# Films with (100) faces that contain silicon: work function and density of states near the Fermi level

The work function and density of states near the Fermi level of 14 films with (100) faces that contain silicon in this table come from PBEsol calculations in SIESTA. Structures had been relaxed with PBE before these calculations.

```
crystal          crystal structure                     film  work function (eV)  DOS within 0.2 eV of the Fermi level (states/eV per atom)
Y2AlSi2(100)                  Immm                    6.1 Å               3.367                                                       0.72
Ta4Nb2SiC5(100)                  –  10 Å, Nb at the surface               3.615                                                       0.41
LaNi2SiSn(100)                I4mm                    8.5 Å               3.664                                                       0.66
LaCu2Si2(100)               I4/mmm                    8.3 Å               3.727                                                       0.51
TiNbSi2(100)                  Immm                    5.4 Å               3.885                                                       0.90
WMoSi4(100)                   Cmmm                    9.1 Å               4.261                                                       0.47
NbSi2(100)                  I4/mmm                    8.2 Å               4.263                                                       0.53
TiNiSi(100)                   Pnma                    6.2 Å               4.444                                                       0.82
NiPtSi2(100)                Pmn2_1                    5.3 Å               4.587                                                       0.47
PdSi(100)                     Pnma                    5.6 Å               4.892                                                       0.47
CoNi2Si6(100)               I4/mmm                    5.7 Å               4.904                                                       0.50
Co2NiSi6(100)                 Immm                    7.6 Å               4.925                                                       0.55
Si2C(100)                     Imm2                    4.8 Å               5.129                                                       0.54
Pt2Si(100)                  I4/mmm                    9.9 Å               5.174                                                       0.44
```

No clear trend links the work function to the density of states near the Fermi level in these crystals. For Ta4Nb2SiC5(100) and LaNi2SiSn(100) the work function is close, 3.615 eV and 3.664 eV, while the density of states near the Fermi level is clearly apart, 0.41 states/eV per atom and 0.66 states/eV per atom.